A table of elastic constant C33, density and minimum optical phonon frequency for crystals of four elements

Here we look at 7 crystals of four elements. For each one, the elastic constant C33, density and minimum optical phonon frequency were calculated with SevenNet-l3i5, using SevenNet.

```
crystal             C33 (GPa)  density (g/cm³)  min. optical phonon at Γ (cm⁻¹)
Ba2TiVO6 (P4/mmm)      221.41             6.01                           -238.8
Mg4ScNbO8 (I-4)        110.62             3.10                            107.8
MgZn3GeO6 (R3m)        201.20             5.04                             52.6
Mg2Mn2Te3Se (P3m1)      73.31             5.20                             17.3
SrFeCO2 (P4/mmm)       400.47             5.14                           -290.4
Zn3CdSe2S2 (P3m1)      110.53             4.72                             34.2
GePbSeS (P4/mmm)       140.71             6.37                           -175.3
```

As a rule, crystals with a higher minimum optical phonon frequency have a lower density, though there are exceptions. Not every pair follows this. The density of GePbSeS (6.37 g/cm³) is higher than that of SrFeCO2 (5.14 g/cm³), even though GePbSeS has a higher minimum optical phonon frequency, -175.3 cm⁻¹ against -290.4 cm⁻¹.

The highest minimum optical phonon frequency in this table is that of Mg4ScNbO8, 107.8 cm⁻¹, while the lowest is that of SrFeCO2, -290.4 cm⁻¹. Averaged over the 3 crystals that contain magnesium, the minimum optical phonon frequency is 59.2 cm⁻¹, compared with -167.6 cm⁻¹ for the remaining crystals. When a phonon frequency in this table is negative, it should be read as imaginary. A beginner can take this as a simple rule: an imaginary frequency means the structure is not stable in the form shown. Calculations of this kind do not tell us whether all of these crystals can actually be made, and some exist only on paper.